### Calculated band gap, density and maximum atomic spin moment of crystals that contain chlorine

Listed below are 8 crystals that contain chlorine with their band gap, density and maximum atomic spin moment. These are calculated values, obtained with r2SCAN in VASP.

| crystal | band gap (eV) | density (g/cm³) | max. spin moment of an atom (μB) |
|---|---|---|---|
| VClF3 (cubic perovskite) | 0.000 | 3.9 | 1.79 |
| VCl (rock salt) | 0.000 | 3.8 | 3.21 |
| CsCoCl3 (P6_3/mmc) | 0.694 | 3.6 | 2.62 |
| RbCuCl3 (P6_3/mmc) | 0.000 | 3.5 | 0.56 |
| Rb2ZnCuCl6 (P-3m1) | 0.000 | 3.4 | 0.55 |
| TiCl2 (fluorite) | 1.856 | 3.2 | 1.68 |
| Li6VBr4Cl4 (I4/mmm) | 2.438 | 3.1 | 2.65 |
| K6MnCl8 (Fm-3m) | 3.959 | 2.0 | 4.55 |

In the table, VClF3 has the highest density and K6MnCl8 the lowest density, with values of 3.9 g/cm³ and 2.0 g/cm³ respectively. There is a general tendency for the density to be lower where the band gap is larger. For CsCoCl3 and Rb2ZnCuCl6 the tendency is reversed. The band gap is 0.694 eV for CsCoCl3 and 0.000 eV for Rb2ZnCuCl6, while the density is 3.6 g/cm³ and 3.4 g/cm³, so that the density of CsCoCl3 is higher despite its larger band gap.